Films with (110) faces compared by ionisation energy, band gap and electron affinity

For 11 films with (110) faces, we calculated ionisation energy, band gap and electron affinity with PBE+D3(BJ), using VASP. The results are given in the following table. Structural relaxation had been done separately, with PBE, prior to the calculations reported here.

```
crystal      crystal structure    film  ionisation energy (eV)  band gap (eV)  electron affinity (eV)
InAs(110)          zinc blende   6.5 Å                    4.90            0.5                     4.4
GaSb(110)          zinc blende   8.8 Å                    4.54            0.5                     4.0
CdTe(110)          zinc blende   7.0 Å                    5.28            1.5                     3.8
CaO(110)             rock salt   8.6 Å                    3.52            2.0                     1.5
GaAs(110)          zinc blende  18.3 Å                    4.88            0.6                     4.3
AlN(110)           zinc blende   7.8 Å                    5.46            2.2                     3.2
ZnGeP2(110)              I-42d   3.9 Å                    5.70            1.3                     4.4
Ge2N2O(110)               Imm2  11.8 Å                    6.82            1.7                     5.1
MgO(110)             rock salt  16.5 Å                    4.66            2.1                     2.6
Li3As(110)               Fm-3m  10.8 Å                    4.00            1.0                     3.0
AgGaS2(110)              I-42d   8.2 Å                    5.96            1.6                     4.4
```

The electron affinity and the ionisation energy tend to rise together: a larger electron affinity usually comes with a higher ionisation energy. An exception is found in GaAs(110) and AlN(110). The electron affinity is 4.3 eV for GaAs(110) and 3.2 eV for AlN(110), so GaAs(110) has the larger electron affinity, while its ionisation energy, 4.88 eV, is lower than that of AlN(110), 5.46 eV.